This table collects calculated effective electron mass, effective hole mass and density for 21 crystals that contain mercury. All values come from PBEsol calculations carried out in VASP.

| crystal | electron mass (mₑ) | hole mass (mₑ) | density (g/cm³) |
|---|---|---|---|
| Cd4HgTe5 (I-4) | 0.032 | 0.083 | 6.2 |
| Cd5HgTe6 (P31m) | 0.039 | 0.120 | 6.2 |
| Zn2HgSe2S (I-4m2) | 0.048 | 0.118 | 6.2 |
| MgCdHgTe3 (C222) | 0.059 | 0.160 | 5.9 |
| Zn3Hg2SeS4 (R3m) | 0.069 | 0.189 | 6.0 |
| GaIn3Hg2Se8 (C2) | 0.078 | 0.172 | 6.2 |
| ZnHgS2 (Pmn2_1) | 0.080 | 0.187 | 6.2 |
| BeHg3S4 (P-43m) | 0.080 | 0.862 | 7.0 |
| ZnBeHgTe3 (Cm) | 0.089 | 0.191 | 6.6 |
| HgPbTe2 (P3m1) | 0.095 | 0.426 | 6.9 |
| NaAlHg2S4 (I-42m) | 0.147 | 0.616 | 5.0 |
| Cu2HgI4 (I-42m) | 0.156 | 0.366 | 6.2 |
| Mg6Cd2Hg2TeSeS8 (Pm) | 0.162 | 0.339 | 4.1 |
| GaInHgS4 (I-4) | 0.170 | 0.360 | 5.1 |
| KHgTe (C2/m) | 0.171 | 0.729 | 5.8 |
| ZnCdHgS3 (C2) | 0.214 | 0.652 | 6.5 |
| HgSiO3 (C2/m) | 0.221 | 1.357 | 7.9 |
| HgGeH2O4 (Pmc2_1) | 0.229 | 1.690 | 7.3 |
| Zr2CdHgS6 (R32) | 0.389 | 0.852 | 5.2 |
| K2Hg3Si2S8 (C2) | 0.442 | 0.770 | 4.4 |
| Zn2CdHg2PbS6 (P1) | 0.570 | 0.510 | 6.9 |

The effective hole mass ranges from 0.083 mₑ for Cd4HgTe5 to 1.690 mₑ for HgGeH2O4. Crystals with a larger effective hole mass tend to have a larger effective electron mass as well, although the relation is not strict. One exception is BeHg3S4: its effective hole mass of 0.862 mₑ is larger than the 0.360 mₑ of GaInHgS4, but its effective electron mass, 0.080 mₑ, is smaller than that of GaInHgS4, 0.170 mₑ. HgSiO3 and Zn2CdHg2PbS6 also depart from the tendency: HgSiO3 has the larger effective hole mass (1.357 mₑ against 0.510 mₑ), yet its effective electron mass of 0.221 mₑ is smaller than the 0.570 mₑ of Zn2CdHg2PbS6. Splitting the table gives a mean effective hole mass of 0.205 mₑ for the 4 crystals that contain selenium and of 0.584 mₑ for all others.